We calculated the volume per atom and density of 12 crystals of space group Pnma with PBE, running the calculations in VASP 6.6.1. The table gathers the results. Unlike the other values, the mean atomic mass is simply worked out from the formula of each crystal.

| crystal | volume per atom (Å³) | mean atomic mass (u) | density (g/cm³) |
|---|---|---|---|
| Be2S | 15.05 | 17 | 1.8 |
| SiC | 11.97 | 20 | 2.8 |
| AlN | 12.07 | 20 | 2.8 |
| MgO | 11.31 | 20 | 3.0 |
| SiCN | 8.14 | 18 | 3.7 |
| Cs2S | 42.42 | 99 | 3.9 |
| TiSi | 14.90 | 38 | 4.2 |
| BeTe | 25.66 | 68 | 4.4 |
| SnSe | 28.25 | 99 | 5.8 |
| GdScO3 | 12.68 | 50 | 6.6 |
| Y3Ir | 27.21 | 115 | 7.0 |
| HfC | 12.56 | 95 | 12.6 |

Start by finding the ends of the range. Cs2S has the largest volume per atom in the table, 42.42 Å³, and SiCN has the smallest volume per atom, 8.14 Å³. As a rough rule, crystals with a larger volume per atom also tend to have a higher mean atomic mass.

Be2S and SiC run against this tendency. Be2S has the larger volume per atom of the two (15.05 Å³ and 11.97 Å³), while its mean atomic mass is lower (17 u and 20 u). Averaged over the 3 crystals that contain carbon, the volume per atom is 10.89 Å³, compared with 21.06 Å³ for the remaining crystals.